### Computed transverse speed of sound, band gap and shear modulus of crystals of space group Pm-3m that contain fluorine

This table collects calculated values of transverse speed of sound, band gap and shear modulus for 7 crystals of space group Pm-3m that contain fluorine. The calculations used r2SCAN as implemented in VASP 6.6.1.

```
crystal  transverse speed of sound (km/s)  band gap (eV)  shear modulus (GPa)
CaPb3F8                             2.033            4.8                 28.5
K3TeF                               2.289            3.1                 15.8
K3SeF                               2.464            2.9                 16.4
CaCd3F8                             2.587            4.3                 37.0
K3SF                                2.724            3.1                 16.4
Ca3PbF8                             2.857            5.5                 37.5
Ca3CdF8                             3.248            5.8                 41.9
```

Where the shear modulus is higher, the band gap is usually larger too. K3SeF and K3TeF form an exception. The shear modulus of K3SeF (16.4 GPa) is higher than that of K3TeF (15.8 GPa). Even so, the band gap of K3SeF (2.9 eV) is smaller than that of K3TeF (3.1 eV). Consider K3SF 3.1 eV, K3SeF 2.9 eV, K3TeF 3.1 eV. These crystals differ in a single element from one group, yet their band gap changes direction within the series.